## Summary of band gaps for crystals of space group R-3c that contain oxygen

The following table summarises band gaps for 12 crystals of space group R-3c that contain oxygen. The values were computed in VASP 6.6.1 at the TPSS level. Relaxation of the structures had been carried out beforehand with r2SCAN. Mean atomic masses were determined from the formulae and are not outputs of the calculations.

```
crystal,mean atomic mass (u),band gap (eV)
Y2O3,45.2,4.64
LaNiO3,49.1,0.00
TeO3,43.9,1.62
GaBO3,25.7,4.35
Fe2O3,31.9,0.00
FeBO3,22.9,0.94
VBO3,21.9,0.71
NiBiO3,63.1,0.00
In2O3,55.5,1.26
TiBO3,21.3,0.00
InBO3,34.7,3.03
AlBO3,17.2,6.07
```

No clear relation between the band gap and the mean atomic mass is found in this table. Each step down the group lowers the band gap, as the series AlBO3 6.07 eV, GaBO3 4.35 eV, InBO3 3.03 eV shows.